Calculated distance to the site's neighbours and substitution energy are given for 7 aluminium-doped crystals, using r2SCAN+rVV10 as implemented in the unnamed code.

| crystal | crystal structure | defect | mean distance to neighbours (Å) | substitution energy (eV) |
|---|---|---|---|---|
| PbO2 | Pa-3 | Al-doped, cell of 48 atoms | 1.950 | -3.43 |
| SnS2 | CdI2 type | Al-doped, −1.6% biaxial strain in the (0001) plane, cell of 54 atoms | 2.455 | -0.36 |
| InSe | P-6m2 | Al-doped, cell of 32 atoms | 2.511 | -0.34 |
| Si3Ge3Sn2 | Cm | Al-doped, cell of 32 atoms | 2.479 | 0.20 |
| NaSnP | P6_3mc | Al-doped, cell of 24 atoms | 2.391 | 0.26 |
| SnSb2Te4 | R-3m | Al-doped, cell of 28 atoms | 2.942 | 0.32 |
| BN | zinc blende | Al-doped, cell of 54 atoms | 1.744 | 2.44 |

With 2.44 eV, the substitution energy of Al-doped BN is the highest in the set. At the other end, Al-doped PbO2 has -3.43 eV. The tabulated values show no consistent link between substitution energy and distance to the site's neighbours.

The defects considered are neutral. Their energies are given for atoms exchanged with the pure elements.